**Properties of crystals that contain magnesium: band gap, formation energy and mean nearest-neighbour distance**

Calculations with r2SCAN, performed in VASP, provide the band gap, formation energy and mean nearest-neighbour distance of the 10 crystals that contain magnesium shown below.

| crystal | structure | band gap (eV) | formation energy (eV/atom) | mean nearest-neighbour distance (Å) |
|---|---|---|---|---|
| MgZn2O3 | I4/mmm | 2.2 | −2.05 | 2.1161 |
| Mg3Se2S | P3m1 | 3.4 | −1.52 | 2.5065 |
| MgSn2TeO6 | Fm-3m | 2.6 | −1.50 | 2.1052 |
| Mg6Te4SeS | C222 | 2.7 | −1.20 | 2.6488 |
| Mg6Te4SeS | Cm | 0.9 | −1.12 | 2.8058 |
| Mg7HgTe8 | Pm | 1.7 | −0.95 | 2.7982 |
| CaMg2BiN | P4/mmm | 0.0 | −0.82 | 2.4442 |
| MgZrInC | P-6m2 | 0.0 | −0.40 | 2.4947 |
| MgSnAs2 | P3m1 | 0.0 | −0.35 | 2.5819 |
| MgGeSbAs | Ama2 | 0.0 | −0.17 | 2.5392 |

A higher formation energy tends to go with a smaller band gap, although the relation is not strict. Against this tendency, the band gap of Mg6Te4SeS (C222) is larger than that of MgZn2O3, 2.7 eV as opposed to 2.2 eV, even though Mg6Te4SeS (C222) has the higher formation energy of the two (−1.20 eV/atom as opposed to −2.05 eV/atom). Averaged over the 3 crystals that contain sulfur, the band gap is 2.3 eV. The remaining crystals give a mean of 0.9 eV.